Density and density of states near the Fermi level in a set of crystals of space group P-62m

The table lists the density and density of states near the Fermi level of 8 crystals of space group P-62m, calculated with r2SCAN in the unnamed plane-wave code.

```
crystal   density (g/cm³)  DOS within 0.2 eV of the Fermi level (states/eV per atom)
TiCoSi                5.9                                                       0.65
ZrTiGe                6.5                                                       0.57
Ti6Si2Ge              4.8                                                       0.57
ThPtPb               14.3                                                       0.54
TaMo2N3              11.1                                                       0.53
TiPdSi                6.8                                                       0.52
HfOsSi               14.1                                                       0.41
AlAu5                16.5                                                       0.28
```

Among these crystals, the density is highest for AlAu5 (16.5 g/cm³) and lowest for Ti6Si2Ge (4.8 g/cm³). The density of states near the Fermi level and the density tend to move in opposite directions: a higher density of states near the Fermi level usually goes with a lower density. An exception is ThPtPb, whose density of states near the Fermi level of 0.54 states/eV per atom is higher than that of TiPdSi (0.52 states/eV per atom), while its density, 14.3 g/cm³, is higher than that of TiPdSi, 6.8 g/cm³. Grouping the crystals shows that the 4 which contain titanium reach a mean density of 6.0 g/cm³, against 14.0 g/cm³ for the others.